### Effective hole mass and effective electron mass for a set of crystals of four elements

Here we list effective hole mass and effective electron mass for 11 crystals of four elements. The calculations used PBE and were run in FLEUR. The crystal structures were relaxed with PBEsol before these calculations. The mean atomic mass is given by the formula of each crystal. It is not a result of the calculations.

| crystal | structure | mean atomic mass (u) | hole mass (mₑ) | electron mass (mₑ) |
|---|---|---|---|---|
| RbKPtCl6 | F-43m | 59 | 2.5 | 0.67 |
| Lu2AlGaO6 | R3 | 54 | 1.9 | 0.38 |
| Mg2TiGeO6 | R3 | 27 | 1.6 | 1.42 |
| Na2Al3AgO6 | C2/m | 28 | 1.1 | 0.37 |
| La2ScAlO6 | P4/mmm | 45 | 0.8 | 0.63 |
| CaZn2CdO4 | Amm2 | 43 | 0.6 | 0.22 |
| Ba4GeTe4Se | R3m | 121 | 0.5 | 0.37 |
| Rb2KAu3Sb2 | R-3m | 131 | 0.5 | 0.29 |
| HfTiPb2O6 | P4/mmm | 74 | 0.5 | 0.27 |
| Al4GaInP6 | P3m1 | 40 | 0.4 | 0.35 |
| Sc3Al2InN6 | C2/m | 32 | 0.3 | 0.28 |

The largest effective electron mass belongs to Mg2TiGeO6 (1.42 mₑ). The smallest effective electron mass belongs to CaZn2CdO4 (0.22 mₑ). In most cases, the effective electron mass is larger where the effective hole mass is larger. This is a tendency, not a rule. One exception is CaZn2CdO4. It has a larger effective hole mass than Al4GaInP6 (0.6 mₑ against 0.4 mₑ), but its effective electron mass is smaller (0.22 mₑ against 0.35 mₑ).